Computed lattice parameter c and elastic constant C12 in crystals of space group P6_222 that contain silicon

I ran PET-OMAD-S calculations in UPET 0.3.1 for 6 crystals of space group P6_222 that contain silicon. The table gives the resulting lattice parameter c and elastic constant C12 for each of them.

```
crystal   c (Å)  C12 (GPa)
SrPt2Si  7.2135      95.65
WSi2     6.6079      88.50
MoSi2    6.5663      81.39
TaSi2    6.5516      71.16
CrSi2    6.3171      70.05
VSi2     6.3198      57.66
```

On the whole, elastic constant C12 rises with lattice parameter c in this table, though not in every case. There are exceptions, such as VSi2 and CrSi2: VSi2 has the larger lattice parameter c (6.3198 Å against 6.3171 Å), yet its elastic constant C12 is lower (57.66 GPa against 70.05 GPa). Of all entries, SrPt2Si has the largest lattice parameter c, at 7.2135 Å, and CrSi2 the smallest, at 6.3171 Å. Take the series CrSi2 6.3171 Å, MoSi2 6.5663 Å, WSi2 6.6079 Å. One element goes down its group step by step, and each step raises the lattice parameter c.